**Calculated shear modulus, minimum optical phonon frequency, maximum zone-centre phonon frequency without LO shift and mean nearest-neighbour distance for crystals that contain carbon**

Values of shear modulus, minimum optical phonon frequency, maximum zone-centre phonon frequency without LO shift and mean nearest-neighbour distance for 10 crystals that contain carbon. They were calculated in UPET with PET-OMat-S.

| crystal | structure | shear modulus (GPa) | min. optical phonon at Γ (cm⁻¹) | max. phonon at Γ, no LO shift (cm⁻¹) | mean nearest-neighbour distance (Å) |
|---|---|---|---|---|---|
| TaSi2Ge2C | Imm2 | 35.79 | 42 | 772 | 2.18 |
| TiGe3C4 | P3m1 | 96.61 | 98 | 729 | 2.00 |
| HfTi2MoC4 | P2/m | 183.71 | 130 | 727 | 2.19 |
| NbV4MoC6 | P-6m2 | 153.52 | 72 | 722 | 2.13 |
| Si3Ge2SnC2 | Cmm2 | 41.05 | 62 | 712 | 2.10 |
| Mn6AlAgC2 | P4/mmm | 73.98 | 111 | 670 | 2.09 |
| TiTa3Nb2C3 | Cm | 97.27 | 115 | 656 | 2.18 |
| Ti4ZnSiC2 | P-6m2 | 86.00 | 90 | 633 | 2.28 |
| NbWSiC | Pmm2 | 93.55 | 117 | 573 | 2.32 |
| SrCoCO2 | P4/mmm | 37.38 | -197 | 437 | 2.08 |

For shear modulus, the top value is 183.71 GPa, for HfTi2MoC4. The bottom value is 35.79 GPa, for TaSi2Ge2C. A higher shear modulus mostly goes with a higher minimum optical phonon frequency in this table. NbV4MoC6 goes against this: its shear modulus is higher than that of Mn6AlAgC2 (153.52 GPa against 73.98 GPa), yet its minimum optical phonon frequency is lower (72 cm⁻¹ against 111 cm⁻¹). Mean shear modulus: 57.82 GPa for the 3 crystals that contain germanium, 103.63 GPa for the rest.

Some frequencies below may be negative. These are imaginary frequencies, and they mean the structure is not stable in this form.